**Mean nearest-neighbour distance and surface energy of films with (111) faces**

Here are 8 films with (111) faces. Their mean nearest-neighbour distance and surface energy were calculated with MACE-MPA-0 in MACE.

| crystal | crystal structure | film | mean nearest-neighbour distance (Å) | surface energy (J/m²) |
|---|---|---|---|---|
| Fe3Ge(111) | Cu3Au type | 4.2 Å | 2.49 | 1.508 |
| K(111) | bcc | 16.6 Å | 4.57 | 0.081 |
| Co(111) | Fd-3m | 5.6 Å | 2.34 | 2.448 |
| Al2Au(111) | antifluorite | 13.9 Å | 2.59 | 0.902 |
| ScIn3(111) | Cu3Au type | 7.7 Å | 3.14 | 0.624 |
| TiPd3(111) | Cu3Au type | 6.7 Å | 2.73 | 1.599 |
| W(111) | bcc | 3.6 Å | 2.54 | 3.755 |
| Cu(111) | fcc | 4.2 Å | 2.55 | 1.245 |

K(111) tops the table in mean nearest-neighbour distance with 4.57 Å, while Co(111) sits at the bottom with 2.34 Å. Where the mean nearest-neighbour distance is larger, the surface energy is mostly lower. TiPd3(111) and Cu(111) go against this: TiPd3(111) has the larger mean nearest-neighbour distance (2.73 Å vs 2.55 Å), yet its surface energy is higher (1.599 J/m² vs 1.245 J/m²). W(111) and Cu(111) have nearly the same mean nearest-neighbour distance (2.54 Å, 2.55 Å) but clearly different surface energy: 3.755 J/m² vs 1.245 J/m².